Calculated formation energy, elastic constant C11 and longitudinal speed of sound for crystals of three elements

For 16 crystals of three elements we computed the formation energy, elastic constant C11 and longitudinal speed of sound with PBE+D3 in CP2K 2026.2, and the results are collected in the table.

| crystal | formation energy (eV/atom) | C11 (GPa) | longitudinal speed of sound (km/s) |
|---|---|---|---|
| SiSnC2 (R3m) | 0.68 | 288 | 7.119 |
| B4SbAs3 (P-43m) | 0.14 | 239 | 7.030 |
| ZnSnN2 (P-4m2) | 0.01 | 251 | 5.851 |
| LiAgH2 (R-3m) | -0.11 | 65 | 3.526 |
| In2SbP (P-4m2) | -0.15 | 85 | 3.949 |
| CsRbH2 (R-3m) | -0.18 | 19 | 2.541 |
| Al2SbAs (P-4m2) | -0.30 | 113 | 5.154 |
| Al4SbAs3 (P-43m) | -0.39 | 99 | 5.501 |
| GaInS3 (R3c) | -0.66 | 126 | 4.672 |
| GaAlN2 (P4/mmm) | -0.71 | 538 | 9.186 |
| LiSbS2 (R-3m) | -0.76 | 102 | 4.763 |
| ZnIn2S4 (I-4) | -0.79 | 56 | 4.043 |
| Ca4SbAs (I4mm) | -0.95 | 69 | 4.746 |
| Lu2BiAs (R-3m) | -1.13 | 118 | 3.524 |
| Li2CdCl4 (spinel) | -1.66 | 37 | 3.944 |
| CsRbBr2 (R-3m) | -2.05 | 17 | 2.326 |

The highest elastic constant C11 belongs to GaAlN2 (538 GPa), the lowest elastic constant C11 to CsRbBr2 (17 GPa). The elastic constant C11 and the longitudinal speed of sound broadly move together here. Where the elastic constant C11 is higher, the longitudinal speed of sound is mostly higher too.

An example that breaks the trend is Lu2BiAs, which has a higher elastic constant C11 than Ca4SbAs (118 GPa and 69 GPa) but a longitudinal speed of sound that is lower (3.524 km/s and 4.746 km/s). Averaged over the 3 crystals that contain aluminium, the elastic constant C11 is 250 GPa. For the remaining crystals the average is 113 GPa.